Point defects in crystals that contain phosphorus: calculated change in volume per atom, distance to the site's neighbours and substitution energy

Calculations with SevenNet-0+D3(BJ) in SevenNet 0.13.0 supply the change in volume per atom, distance to the site's neighbours and substitution energy of 13 point defects in crystals that contain phosphorus, and the table collects the results.

| crystal | crystal structure | defect | change in volume (%) | mean distance to neighbours (Å) | substitution energy (eV) |
|---|---|---|---|---|---|
| In3As2P | Pmm2 | Se-doped, cell of 24 atoms | 1.347 | 2.72 | -0.48 |
| Y4ZnP4O | P-43m | F-doped, cell of 40 atoms | 0.060 | 2.31 | -0.09 |
| Zn2HgSn3P6 | P-4m2 | Nb-doped, cell of 24 atoms | -0.939 | 2.38 | 0.26 |
| Ga4As3P | R3m | Si-doped, −0.5% biaxial strain in the (0001) plane, cell of 32 atoms | -0.427 | 2.38 | 0.49 |
| In3AgP2Te2 | P-4m2 | Ge-doped, cell of 32 atoms | 0.926 | 2.60 | 0.55 |
| CdP2 | Pna2_1 | Te-doped, cell of 24 atoms | 3.470 | 2.57 | 0.55 |
| Ga2InP3 | P3m1 | Sn-doped, cell of 24 atoms | 2.124 | 2.54 | 0.63 |
| Al4As3P | P-43m | Sn-doped, cell of 32 atoms | 1.160 | 2.60 | 0.89 |
| Ga5InP6 | Pmm2 | Cd-doped, cell of 24 atoms | 2.221 | 2.51 | 1.15 |
| YPO4 | I4_1/amd | F-doped, cell of 36 atoms | 0.969 | 1.68 | 1.47 |
| ZnSnP2 | I-42d | Cu-doped, cell of 32 atoms | -2.179 | 2.28 | 2.12 |
| Al4GaP5 | R3m | C-doped, cell of 30 atoms | -3.161 | 2.02 | 2.23 |
| Ga4SbAs2P | P3m1 | C-doped, cell of 32 atoms | -2.612 | 2.10 | 3.25 |

On the whole, the distance to the site's neighbours and the change in volume per atom rise together: where the distance to the site's neighbours is larger, the change in volume per atom is mostly larger too, with some exceptions. Compare Nb-doped Zn2HgSn3P6 with F-doped YPO4: Nb-doped Zn2HgSn3P6 has the larger distance to the site's neighbours, 2.38 Å against 1.68 Å, while its change in volume per atom of -0.939 % is smaller than the 0.969 % of F-doped YPO4.

Ge-doped In3AgP2Te2 and Cd-doped Ga5InP6 also do not follow the pattern, since Ge-doped In3AgP2Te2 has the larger distance to the site's neighbours of the two, 2.60 Å to 2.51 Å, while its change in volume per atom of 0.926 % is smaller than the 2.221 % of Cd-doped Ga5InP6. Averaged over the 4 crystals that contain indium, the change in volume per atom comes to 1.655 %. The remaining crystals give a mean of -0.407 %.

Each defect here is neutral, and its energy is calculated for atoms exchanged with the pure elements.